The table below covers 13 point defects in crystals that contain zinc. For each one it gives the substitution energy and gap between filled and empty levels as I computed them with r2SCAN+D4 in the unnamed plane-wave code.

```
crystal	crystal structure	defect	substitution energy (eV)	gap between filled and empty levels (eV)
ZnBeTe2	I-42d	Ga-doped, cell of 32 atoms	1.379	0.000
MgZn3O4	P3m1	N-doped, cell of 32 atoms	5.031	0.000
Zn7TeSe2S4	R3m	Ga-doped, cell of 42 atoms	1.805	0.000
Zn2AsHO5	P-1	Si-doped, cell of 36 atoms	-2.451	0.070
ZnCN2	I-42d	Cd-doped, cell of 48 atoms	0.813	3.686
ZnAl2O4	spinel	S-doped, cell of 28 atoms	4.879	3.639
ZnInAsSe	R3m	Cd-doped, cell of 28 atoms	0.014	0.643
Zn3Cd2Se4S	R3m	In-doped, cell of 40 atoms	1.242	0.000
Zn2In2S5	R3m	Br-doped, cell of 36 atoms	0.750	0.000
Zn3N2	Ia-3	P-doped, cell of 40 atoms	0.161	0.192
ZnSiN2	Pna2_1	Ag-doped, cell of 32 atoms	3.805	0.053
ZnO	rock salt	Se-doped, cell of 54 atoms	4.512	1.202
HgZnTe2	R3m	Al-doped, cell of 28 atoms	1.001	0.000
```

With a gap between filled and empty levels of 3.686 eV for Cd-doped ZnCN2 and 3.639 eV for S-doped ZnAl2O4, the two are close, yet the substitution energy comes out at 0.813 eV and 4.879 eV. In this set, the gap between filled and empty levels and the substitution energy don't seem to be connected in any obvious way.

The defects are neutral, and their energies refer to atoms exchanged with the pure elements.